## Table of band gap and effective hole mass for crystals of four elements

The table below lists band gap and effective hole mass for 7 crystals of four elements. These are calculated values, obtained with PBE using GPAW 26.7.0.

| crystal | structure | band gap (eV) | hole mass (mₑ) |
|---|---|---|---|
| HgSbAsO6 | P312 | 0.4 | 0.97 |
| CaMg2BiAs | P3m1 | 0.5 | 0.17 |
| Al6Sb3As2P | Pmm2 | 0.6 | 0.29 |
| Al6Sb2AsP3 | C2 | 0.8 | 0.28 |
| CdMoSnO6 | P312 | 1.8 | 1.24 |
| CsRbMg2Br6 | P-6m2 | 3.9 | 1.51 |
| KScZn2F8 | Cm | 4.2 | 5.94 |

Crystals with a larger effective hole mass tend to have a larger band gap as well, though this is a tendency rather than a strict rule. HgSbAsO6 goes against this. Its effective hole mass is larger than that of Al6Sb2AsP3 (0.97 mₑ against 0.28 mₑ), yet its band gap is smaller (0.4 eV against 0.8 eV). Averaged over the 4 entries that contain arsenic, the band gap is 0.6 eV, compared with 3.3 eV for the remaining ones.